The table lists the surface energy and mean nearest-neighbour distance of 8 films with (11-20) faces, all calculated with SevenNet-l3i5 in SevenNet.

| crystal | crystal structure | film | surface energy (J/m²) | mean nearest-neighbour distance (Å) |
|---|---|---|---|---|
| Mg3Te2S(11-20) | P3m1 | 4.4 Å | 0.23 | 2.56 |
| LaYAl6(11-20) | P-6m2 | 9.6 Å | 0.84 | 2.85 |
| HfWN2(11-20) | P-6m2 | 8.8 Å | 1.42 | 2.12 |
| InTlP2(11-20) | R3m | 4.3 Å | 0.36 | 2.54 |
| TaNb3N4(11-20) | P-6m2 | 6.0 Å | 1.80 | 2.10 |
| Na3LiS4(11-20) | P-6m2 | 10.8 Å | 0.30 | 2.44 |
| Al3NiCu(11-20) | P3m1 | 8.2 Å | 1.33 | 2.44 |
| CdHgTeSe(11-20) | P3m1 | 9.1 Å | 0.10 | 2.69 |

At 2.85 Å, the mean nearest-neighbour distance of LaYAl6(11-20) is the largest in the table. At the other end stands TaNb3N4(11-20), whose mean nearest-neighbour distance of 2.10 Å is the smallest. On the whole, the mean nearest-neighbour distance is smaller where the surface energy is higher, although the rule is not strict. One exception is LaYAl6(11-20), which has a higher surface energy than Mg3Te2S(11-20) (0.84 J/m² against 0.23 J/m²) but a larger mean nearest-neighbour distance (2.85 Å against 2.56 Å).